### Films that contain molybdenum: calculated surface energy, electron affinity and ionisation energy

The following values of surface energy, electron affinity and ionisation energy for 6 films that contain molybdenum are calculated, not measured. The calculations used r2SCAN as implemented in the unnamed code.

| crystal | crystal structure | film | surface energy (J/m²) | electron affinity (eV) | ionisation energy (eV) |
|---|---|---|---|---|---|
| In2MoO6(001) | P4_2/mnm | 19.3 Å | 1.367 | 3.4 | 4.882 |
| MgMoN2(11-20) | P6_3/mmc | 5.8 Å | 3.347 | 3.3 | 3.339 |
| ZnMoN2(11-20) | P6_3/mmc | 7.2 Å | 2.693 | 3.9 | 3.973 |
| BaMoO4(001) | I4_1/a | 12.6 Å | 0.433 | 2.8 | 7.141 |
| ZnMoO4(001) | P2/c | 7.3 Å | 1.028 | 5.2 | 7.897 |
| WMoSi2C4(11-20) | P3m1 | 4.6 Å | 2.125 | 4.6 | 4.892 |

On the whole, the surface energy tends to be lower where the ionisation energy is higher. ZnMoO4(001) and BaMoO4(001) run against this trend. The ionisation energy of ZnMoO4(001) is higher (7.897 eV versus 7.141 eV), while its surface energy is higher (1.028 J/m² versus 0.433 J/m²).